**Calculated band gaps across crystals that contain tin**

Using G0W0@PBEsol in VASP, we calculated the band gaps of 16 crystals that contain tin, and the results are listed below. The geometries come from an earlier relaxation with PBE. The column for mean atomic mass is taken from the formula of each crystal, not from the calculations.

```
crystal              structure  mean atomic mass (u)  band gap (eV)
RbSnBr3       cubic perovskite                 88.78          1.206
Ti2NiPtSn2                 R3m                 97.82          0.773
SnPbO3                    P4mm                 74.78          2.101
SnC                   wurtzite                 65.36          1.301
GeSnO4                  Pmn2_1                 42.56          2.092
Ti2SnO6                   C222                 34.49          5.572
Si3Sn                    P-4m2                 50.74          0.559
MgSnO3        cubic perovskite                 38.20          2.109
CsSnBr3       cubic perovskite                 98.27          1.263
Cs2Sn2IBrCl4            P4/mmm                 85.18          1.275
SnC                     P6_3mc                 65.36          1.150
ZrTiSiSnO8                 P-1                 34.49          3.365
Ba2TiSnO6                 Pmm2                 53.72          3.201
Si5SnC6                     R3                 27.60          3.160
SnO2                    P3_121                 50.24          3.441
TiSiSn2O8                 C2/m                 36.78          3.526
```

The table spans band gap values from 0.559 eV for Si3Sn up to 5.572 eV for Ti2SnO6. There is a general tendency for the mean atomic mass to be lower in crystals whose band gap is larger. Exceptions exist. For Cs2Sn2IBrCl4, the band gap is 1.275 eV and the mean atomic mass 85.18 u, for Si3Sn they are 0.559 eV and 50.74 u, so the band gap of Cs2Sn2IBrCl4 is larger while its mean atomic mass is higher. A similar band gap does not guarantee a similar mean atomic mass. For SnPbO3 the values are 2.101 eV and 74.78 u, for GeSnO4 they are 2.092 eV and 42.56 u.